The table below lists the minimum direct gap and mean nearest-neighbour distance of 12 crystals that contain oxygen. All values were calculated with RPBE using SIESTA.

| crystal | structure | minimum direct gap (eV) | mean nearest-neighbour distance (Å) |
|---|---|---|---|
| Ta3SbO10 | Pmm2 | 1.101 | 1.9573 |
| La3Sn2N3O4 | Immm | 1.264 | 2.2480 |
| TiWO5 | Pmn2_1 | 2.095 | 1.8117 |
| Zn2SiO4 | spinel | 2.365 | 1.8209 |
| BaTiO3 | P4mm | 2.395 | 2.0967 |
| K2TaNbO6 | R3m | 2.398 | 2.0962 |
| BaHfSO2 | P4/mmm | 2.504 | 2.4030 |
| KHf2BiO6 | Pmm2 | 2.965 | 2.1779 |
| Si2SnO6 | C222 | 2.976 | 1.6804 |
| Sc4ZnCdO8 | F-43m | 3.020 | 2.1241 |
| Mg2ZrTiO6 | Amm2 | 3.256 | 1.9463 |
| SiO2 | I-42d | 6.240 | 1.6419 |

For these crystals the mean nearest-neighbour distance does not follow the minimum direct gap in any clear way. The minimum direct gap ranges from 1.101 eV for Ta3SbO10 to 6.240 eV for SiO2. The minimum direct gap is almost the same for KHf2BiO6 and Si2SnO6, at 2.965 eV and 2.976 eV. Their mean nearest-neighbour distances, 2.1779 Å and 1.6804 Å, differ clearly.